For 7 crystals of space group P4/mmm, the table gives the Fermi velocity and density of states near the Fermi level. These are calculated values, obtained with WC in FLEUR MaX-R8.1. The structures used here come from an earlier relaxation with PBE. The column with the mean atomic mass needs no calculation, since it follows from the formula.

<table>
<tr><th>crystal</th><th>mean Fermi velocity (×10⁵ m/s)</th><th>mean atomic mass (u)</th><th>DOS within 0.2 eV of the Fermi level (states/eV per atom)</th></tr>
<tr><td>Ga2Co</td><td>5.01</td><td>66.1</td><td>0.5</td></tr>
<tr><td>AlMo</td><td>6.58</td><td>61.5</td><td>0.7</td></tr>
<tr><td>MnAl2Cu</td><td>4.49</td><td>43.1</td><td>0.4</td></tr>
<tr><td>HfNiSi2</td><td>5.10</td><td>73.3</td><td>0.5</td></tr>
<tr><td>ZrNiSi2</td><td>4.82</td><td>51.5</td><td>0.5</td></tr>
<tr><td>TaGa</td><td>6.11</td><td>125.3</td><td>0.4</td></tr>
<tr><td>TiNiSi2</td><td>4.17</td><td>40.7</td><td>0.5</td></tr>
</table>

Of all the crystals listed, AlMo has the highest Fermi velocity (6.58 ×10⁵ m/s) and TiNiSi2 the lowest (4.17 ×10⁵ m/s). On the whole, a higher mean atomic mass goes with a higher Fermi velocity, but not in every case. One exception is HfNiSi2, with a mean atomic mass of 73.3 u and a Fermi velocity of 5.10 ×10⁵ m/s, compared with AlMo, with a mean atomic mass of 61.5 u and a Fermi velocity of 6.58 ×10⁵ m/s. Its mean atomic mass is higher, but its Fermi velocity is lower. Crystals that contain silicon, 3 in this table, average 4.70 ×10⁵ m/s in Fermi velocity, while the others average 5.55 ×10⁵ m/s. Along TiNiSi2 4.17 ×10⁵ m/s, ZrNiSi2 4.82 ×10⁵ m/s, HfNiSi2 5.10 ×10⁵ m/s, where one element moves down its group and the rest stays the same, the Fermi velocity goes up at every step.